Listed below are 15 crystals of three elements together with their Debye temperature and mean nearest-neighbour distance, as calculated with PET-OMAD-S in UPET. The mean atomic mass column needs no calculation, since it is fixed by the formula of each crystal.

```
crystal                    mean atomic mass (u)  elastic Debye temperature (K)  mean nearest-neighbour distance (Å)
ZnBeS2 (P-4m2)                             34.6                         471.83                                 2.17
Ni3Pb2O2 (R-3m)                            88.9                         256.68                                 2.10
LuTlTe2 (R-3m)                            158.6                         150.07                                 3.11
AlInTe3 (R-3)                             104.9                         156.55                                 2.80
W4Si3Ge5 (Imm2)                            98.6                         488.75                                 2.63
KCdCl3 (cubic perovskite)                  51.6                         230.70                                 2.79
CdHgAs4 (F222)                            102.1                         179.09                                 2.53
LuInCu2 (Heusler)                         104.2                         246.42                                 2.80
Ti4Mo3N7 (C2/m)                            41.2                         656.91                                 2.08
Ti2Zn5Rh (I4/mmm)                          65.7                         311.66                                 2.66
ScAlN2 (R3m)                               25.0                         628.50                                 1.95
LiSnSb (Cmc2_1)                            82.5                         184.35                                 2.94
CsPbI3 (cubic perovskite)                 144.2                         107.23                                 3.38
Mg8GePb3 (Pm-3m)                           74.1                         262.07                                 2.85
Si5Ge4Sn (R3m)                             55.0                         354.16                                 2.41
```

As a rule, crystals with a higher Debye temperature tend to have a lower mean atomic mass, though the tendency is not strict. The tendency breaks down for W4Si3Ge5 and KCdCl3: W4Si3Ge5 has the higher Debye temperature of the two (488.75 K against 230.70 K), yet its mean atomic mass (98.6 u) is higher than that of KCdCl3 (51.6 u). The Debye temperature is highest for Ti4Mo3N7 (656.91 K) and lowest for CsPbI3 (107.23 K).